This table gives band gap, formation energy and volume per atom for 8 crystals that contain potassium. The values are not measured. They were calculated with PBEsol, using SIESTA.

| crystal | structure | band gap (eV) | formation energy (eV/atom) | volume per atom (Å³) |
|---|---|---|---|---|
| KCu4Se3 | P4/mmm | 0.00 | -0.305 | 18.941 |
| K4As3 | Cmcm | 0.00 | -0.489 | 32.408 |
| KYO2 | R-3m | 3.96 | -2.975 | 15.752 |
| KYPdO3 | Imm2 | 0.67 | -2.106 | 13.709 |
| KCu4O3 | P4/mmm | 0.00 | -0.432 | 13.231 |
| K4Sb3 | Cmcm | 0.00 | -0.471 | 39.176 |
| KPbBr3 | cubic perovskite | 1.46 | -1.397 | 40.548 |
| KBi2 | cubic Laves | 0.00 | -0.331 | 36.099 |

As a rule of thumb for this table, the larger the band gap, the lower the formation energy. Not every pair of crystals follows it. Compare KPbBr3 and KYPdO3. KPbBr3 has the larger band gap, 1.46 eV against 0.67 eV. Its formation energy, however, is higher: -1.397 eV/atom against -2.106 eV/atom. The 3 crystals that contain oxygen have a mean formation energy of -1.838 eV/atom. The mean for the other crystals is -0.599 eV/atom. Of all crystals in the table, KCu4Se3 has the highest formation energy and KYO2 the lowest.